Using rVV10 in the unnamed plane-wave code, we obtained the Poisson's ratio, maximum atomic spin moment and mean nearest-neighbour distance of 9 crystals of two elements. The table shows them.

```
crystal,Poisson's ratio,max. spin moment of an atom (μB),mean nearest-neighbour distance (Å)
VTe2 (Pa-3),0.229,2.574,2.831
VTe2 (P6_3/mmc),0.272,1.011,2.742
MoTe2 (Pa-3),0.283,1.731,2.824
NiCl2 (R-3m),0.285,1.480,2.420
MnI2 (C2/m),0.285,4.396,2.910
CoCl2 (C2/m),0.299,2.473,2.451
MnCl2 (R-3m),0.301,4.340,2.548
MnBr2 (R-3m),0.304,4.382,2.702
NiO (rock salt),0.357,1.493,2.123
```

In most cases, a larger mean nearest-neighbour distance goes with a lower Poisson's ratio. MnBr2 and NiCl2 go against this trend. The mean nearest-neighbour distance of MnBr2 is larger (2.702 Å against 2.420 Å). Yet its Poisson's ratio is higher: 0.304 against 0.285. VTe2 (Pa-3) and MoTe2 nearly match in mean nearest-neighbour distance: 2.831 Å against 2.824 Å. In Poisson's ratio they do not: 0.229 against 0.283.